**Band gap and surface energy of films with (010) faces**

What follows are the calculated band gap and surface energy of 14 films with (010) faces. The method was HSE06, and the program was VASP.

```
crystal          crystal structure    film  band gap (eV)  surface energy (J/m²)
Sr2MgSb2(010)               Cmc2_1   8.8 Å           1.34                  0.606
Li2O(010)                     Pnma   9.3 Å           3.76                  0.854
HfO2(010)                     Pnma   9.9 Å           5.36                  1.292
Ga2O3(010)                    Pbcn  10.0 Å           2.71                  1.587
ZnGaAgSe3(010)                  Cm  10.0 Å           2.33                  0.263
SrAgBiSe3(010)              P2_1/m  10.4 Å           2.18                  0.386
Mg6Se5S(010)                  C2/m  17.2 Å           2.05                  0.742
Cu2SiSeS2(010)                Imm2   5.5 Å           1.68                  0.273
SrS3(010)                     Aea2  16.1 Å           2.32                  0.258
Mg2CdSeS2(010)              Cmc2_1  10.7 Å           3.38                  0.472
Li3AlGa2O6(010)                 Cm  13.8 Å           3.29                  0.755
BaMgF4(010)                 Cmc2_1  21.9 Å           8.57                  0.317
Al2BAs3(010)                  Imm2  11.4 Å           1.26                  1.039
Al4GaAsP4(010)                  Cm   7.8 Å           2.02                  0.907
```

Sorting the crystals by band gap does not sort them by surface energy in any recognisable way. The surface energy is highest for Ga2O3(010) (1.587 J/m²) and lowest for SrS3(010) (0.258 J/m²). Among the crystals, 4 contain oxygen. Their mean surface energy is 1.122 J/m², compared with 0.526 J/m² for the others.